# Computed distance to the site's neighbours and change in volume per atom of point defects in crystals that contain cadmium

What follows is a table of 16 point defects in crystals that contain cadmium with their distance to the site's neighbours and change in volume per atom. None of the values is measured. All were calculated at the PBE level using VASP 6.6.1.

| crystal | crystal structure | defect | mean distance to neighbours (Å) | change in volume (%) |
|---|---|---|---|---|
| ZnCdO2 | P3m1 | Ga-doped, cell of 36 atoms | 1.892 | -1.86 |
| Y2CdP2Br2 | R3m | 12.5% Se | 2.867 | -1.44 |
| CdHgTeSe | R3m | Au-doped, cell of 28 atoms | 2.689 | -1.29 |
| LiCd | WC type | Ga-doped, cell of 36 atoms | 2.997 | -1.04 |
| Li2CdPb | Heusler | Al-doped, cell of 32 atoms | 2.954 | -0.96 |
| ZnCdSeS | Pmm2 | Ag-doped, cell of 32 atoms | 2.576 | -0.72 |
| Zn3CdO4 | P3m1 | 8.33% Al | 1.829 | -0.49 |
| Zn2CdO3 | P3m1 | 16.7% N | 2.017 | -0.49 |
| Zn4CdSe5 | R3m | 20% As | 2.504 | -0.38 |
| BaCd2As2 | P-3m1 | 8.33% Al | 2.593 | -0.29 |
| Zn2CdSeS2 | Cm | 8.33% P | 2.407 | 0.06 |
| Cd5Te3Se2 | R3m | In-doped, cell of 30 atoms | 2.907 | 1.10 |
| Cd2TeSe | R3m | Sb-doped, cell of 28 atoms | 2.791 | 1.12 |
| CdO | P4_2/mnm | F-doped, cell of 32 atoms | 2.430 | 1.27 |
| Cd3Te2Se | Imm2 | Bi-doped, cell of 30 atoms | 2.872 | 1.72 |
| Zn2CdS3 | P3m1 | 16.7% As | 2.555 | 2.05 |

Of all the crystals listed, Zn2CdS3 with 16.7% As has the largest change in volume per atom (2.05 %) and Ga-doped ZnCdO2 the smallest (-1.86 %). In this set, the distance to the site's neighbours does not follow the change in volume per atom in any recognisable way.